Table of calculated density of states near the Fermi level and work function: films with (100) faces

Using VASP 6.6.1 with LDA, we calculated the density of states near the Fermi level and work function of 11 films with (100) faces. The table summarizes the values. All calculations used structures that had been relaxed beforehand with PBEsol.

\begin{tabular}{lrrrr}
\hline
crystal & crystal structure & film & DOS within 0.2 eV of the Fermi level (states/eV per atom) & work function (eV) \\
\hline
MgPb(100) & – & 11 Å, Mg at the surface & 0.5 & 3.98 \\
Al2CoNi(100) & P2\_1 & 13.7 Å & 0.7 & 4.79 \\
TaNbN(100) & P4/nmm & 6.2 Å & 0.8 & 3.92 \\
Zr3Ga2(100) & P4/mbm & 14.5 Å & 1.2 & 3.90 \\
Al2CuAu(100) & P2\_1/m & 18.6 Å & 0.3 & 4.69 \\
AuRuGe2(100) & Pmn2\_1 & 5.5 Å & 0.6 & 4.91 \\
NiGe(100) & Pnma & 13.3 Å & 0.5 & 4.88 \\
TaAl3(100) & I4/mmm & 15.3 Å & 0.3 & 4.52 \\
CoNiSi4(100) & Pmmn & 3.8 Å & 0.4 & 4.88 \\
Rh2Ir3W5(100) & – & 11 Å, Rh at the surface & 0.8 & 5.15 \\
TiNiGe2(100) & Pmn2\_1 & 3.9 Å & 0.7 & 4.74 \\
\hline
\end{tabular}

Of the crystals in the table, Rh2Ir3W5(100) has the largest work function, at 5.15 eV, and Zr3Ga2(100) has the smallest, at 3.90 eV. Knowing the work function of a crystal in this table says little about its density of states near the Fermi level. Of the crystals in the table, 4 contain nickel. Their mean work function is 4.82 eV, while the remaining crystals average 4.44 eV.